### Crystals of space group C2/c and their volume per atom, effective electron mass, band gap and density

Here we compare 11 crystals of space group C2/c. For each, the table gives the volume per atom, effective electron mass, band gap and density. These were calculated with LDA, using VASP. A caution applies here. The calculations say nothing about whether each crystal can be made. Some are known only on paper.

| crystal | volume per atom (Å³) | electron mass (mₑ) | band gap (eV) | density (g/cm³) |
|---|---|---|---|---|
| PtAs2 | 19.237 | 0.11 | 0.342 | 9.925 |
| BaSe2 | 30.810 | 0.14 | 0.405 | 5.305 |
| K2Pb2Se5 | 27.211 | 0.17 | 0.795 | 6.017 |
| PdAs2 | 18.902 | 0.20 | 0.339 | 7.504 |
| K2Ge2Se5 | 26.716 | 0.36 | 1.158 | 4.270 |
| BaS2 | 27.349 | 0.37 | 1.409 | 4.077 |
| CaCdSi2O6 | 11.804 | 0.42 | 3.600 | 4.286 |
| CaMgSi2O6 | 10.641 | 0.45 | 5.248 | 3.379 |
| K2Sn2Se5 | 28.207 | 0.45 | 0.815 | 4.647 |
| SbPO5 | 12.256 | 0.67 | 3.006 | 4.505 |
| Li2TaNbO6 | 11.406 | 1.32 | 3.641 | 5.587 |

The density is highest for PtAs2 (9.925 g/cm³). It is lowest for CaMgSi2O6 (3.379 g/cm³). The density and the band gap tend to move in opposite directions. A higher density mostly comes with a smaller band gap.

Li2TaNbO6 and K2Ge2Se5 do not fit the tendency. Li2TaNbO6 has a higher density (5.587 g/cm³, against 4.270 g/cm³ for K2Ge2Se5). Its band gap is larger all the same (3.641 eV, against 1.158 eV). We see the same break with CaCdSi2O6 and BaS2. For CaCdSi2O6, the density is 4.286 g/cm³. For BaS2, it is 4.077 g/cm³. So CaCdSi2O6 has the higher density of the two. Still, its band gap is larger: 3.600 eV for CaCdSi2O6 and 1.409 eV for BaS2. K2Ge2Se5 and CaCdSi2O6 are a useful pair. They share nearly the same density (4.270 g/cm³ and 4.286 g/cm³). Yet their band gap is clearly different (1.158 eV and 3.600 eV).